**Elastic constant C11, lattice parameter a and Young's modulus, computed for crystals of space group P3m1 that contain sulfur**

UPET calculations with PET-MAD-S 1.6+D3(BJ) supplied the elastic constant C11, lattice parameter a and Young's modulus of the 9 crystals of space group P3m1 that contain sulfur tabulated below.

| crystal | C11 (GPa) | a (Å) | Young's modulus (GPa) |
|---|---|---|---|
| Zn3HgS4 | 104.2 | 3.86 | 68.8 |
| GeSnSe2S2 | 116.4 | 3.62 | 49.5 |
| TiSn3Se4S4 | 119.1 | 3.69 | 53.3 |
| Mg2Cd4TeS5 | 83.6 | 4.16 | 45.1 |
| Hf4SeS7 | 135.8 | 3.65 | 57.2 |
| Ga8Se7S | 101.8 | 3.73 | 51.3 |
| Zn2CdHgS4 | 90.0 | 3.95 | 55.1 |
| Ga4Se3S | 105.1 | 3.71 | 53.8 |
| Zn3CdSeS3 | 104.4 | 3.91 | 70.1 |

Crystals with a higher elastic constant C11 tend to have a smaller lattice parameter a. Compared with Ga8Se7S, Zn3CdSeS3 has a higher elastic constant C11, 104.4 GPa against 101.8 GPa. Even so, its lattice parameter a of 3.91 Å is larger than that of Ga8Se7S, 3.73 Å.